The table below lists the transverse speed of sound and Poisson's ratio of 10 crystals of three elements, all calculated with MACE-MPA-0 in MACE.

| crystal | structure | transverse speed of sound (km/s) | Poisson's ratio |
|---|---|---|---|
| MgHg2O3 | Cmc2_1 | 1.61 | 0.39 |
| Ti2NiS4 | C2/m | 3.51 | 0.27 |
| Hf3TiN4 | Pm-3m | 3.40 | 0.29 |
| VMn2Al | P4_2/mmc | 4.10 | 0.25 |
| TiNbMo2 | Heusler | 2.09 | 0.41 |
| In3Te2S | I4/mmm | 1.55 | 0.32 |
| CaZnCu4 | P-6m2 | 2.37 | 0.30 |
| MnFePd | I4mm | 2.45 | 0.30 |
| GdGa3O6 | C2/m | 3.03 | 0.30 |
| NiCu3O4 | Fmmm | 2.31 | 0.39 |

VMn2Al has the highest transverse speed of sound in the table at 4.10 km/s, while In3Te2S has the lowest at 1.55 km/s. There is a general tendency for the Poisson's ratio to be lower where the transverse speed of sound is higher, with some exceptions. This does not hold for TiNbMo2 and In3Te2S: the transverse speed of sound of TiNbMo2 is higher (2.09 km/s compared with 1.55 km/s), but its Poisson's ratio is higher, 0.41 against 0.32.